Band gap, density and volume per atom in a set of crystals that contain aluminium

The table lists the band gap, density and volume per atom of 9 crystals that contain aluminium, calculated with optB88-vdW in SIESTA.

```
crystal     structure  band gap (eV)  density (g/cm³)  volume per atom (Å³)
AlGaIn4As6       P3m1           0.00              5.0                  27.9
AlIn2AsP2        P3m1           0.44              4.2                  25.9
AlIn4P5           R3m           0.70              4.1                  25.7
AlIn3N4            Cm           0.32              6.0                  14.8
Zr3HfAlN3       P-6m2           0.00              7.6                  14.3
Al4Ni3Rh       P4/mmm           0.00              6.3                  12.7
AlGa2N3          P3m1           2.27              5.0                  11.5
Sc4AlN5          I4/m           0.36              4.2                  11.0
AlN          wurtzite           4.28              3.2                  10.7
```

The band gap and the density tend to move in opposite directions: a larger band gap usually goes with a lower density. AlGa2N3 goes against this tendency: its band gap is larger than that of AlIn2AsP2 (2.27 eV against 0.44 eV), yet its density is higher (5.0 g/cm³ against 4.2 g/cm³).